Worked example with crystals that contain arsenic: Debye temperature, elastic constant C11 and elastic constant C12

Here we look at 11 crystals that contain arsenic. For each one, the table gives the Debye temperature, elastic constant C11 and elastic constant C12 as calculated with r2SCAN using GPAW.

```json
[
  {"crystal": "Mg4AsBr3Cl2", "structure": "P-62m", "elastic Debye temperature (K)": 225.5, "C11 (GPa)": 48, "C12 (GPa)": 39.2},
  {"crystal": "CdSnAs2", "structure": "I-42d", "elastic Debye temperature (K)": 234.2, "C11 (GPa)": 78, "C12 (GPa)": 44.1},
  {"crystal": "In2AgAsSe2", "structure": "I-4m2", "elastic Debye temperature (K)": 193.3, "C11 (GPa)": 86, "C12 (GPa)": 29.9},
  {"crystal": "BaCd2As2", "structure": "P-3m1", "elastic Debye temperature (K)": 240.8, "C11 (GPa)": 98, "C12 (GPa)": 29.1},
  {"crystal": "Al2BiAs", "structure": "P3m1", "elastic Debye temperature (K)": 275.6, "C11 (GPa)": 104, "C12 (GPa)": 37.1},
  {"crystal": "ZnGeAs2", "structure": "I-42d", "elastic Debye temperature (K)": 339.0, "C11 (GPa)": 112, "C12 (GPa)": 50.0},
  {"crystal": "Ga3SbAs2", "structure": "P3m1", "elastic Debye temperature (K)": 310.6, "C11 (GPa)": 123, "C12 (GPa)": 39.3},
  {"crystal": "Ga5InAs6", "structure": "P3m1", "elastic Debye temperature (K)": 326.1, "C11 (GPa)": 134, "C12 (GPa)": 41.8},
  {"crystal": "GaAlAs2", "structure": "R3m", "elastic Debye temperature (K)": 372.5, "C11 (GPa)": 145, "C12 (GPa)": 45.2},
  {"crystal": "TaAs", "structure": "I4_1md", "elastic Debye temperature (K)": 366.0, "C11 (GPa)": 309, "C12 (GPa)": 157.3},
  {"crystal": "B2AsP", "structure": "P-4m2", "elastic Debye temperature (K)": 849.1, "C11 (GPa)": 376, "C12 (GPa)": 21.6}
]
```

- Next, compare Debye temperature and elastic constant C11. In this table, a higher Debye temperature usually goes along with a higher elastic constant C11.
- Not every pair follows it. Compare Mg4AsBr3Cl2 and In2AgAsSe2: the Debye temperature of Mg4AsBr3Cl2 is 225.5 K, that of In2AgAsSe2 is 193.3 K, but for the elastic constant C11 we find 48 GPa for Mg4AsBr3Cl2 and 86 GPa for In2AgAsSe2, so the elastic constant C11 of Mg4AsBr3Cl2 is lower.
- Even with almost the same Debye temperature, 372.5 K for GaAlAs2 and 366.0 K for TaAs, these two crystals differ clearly in elastic constant C11, at 145 GPa and 309 GPa.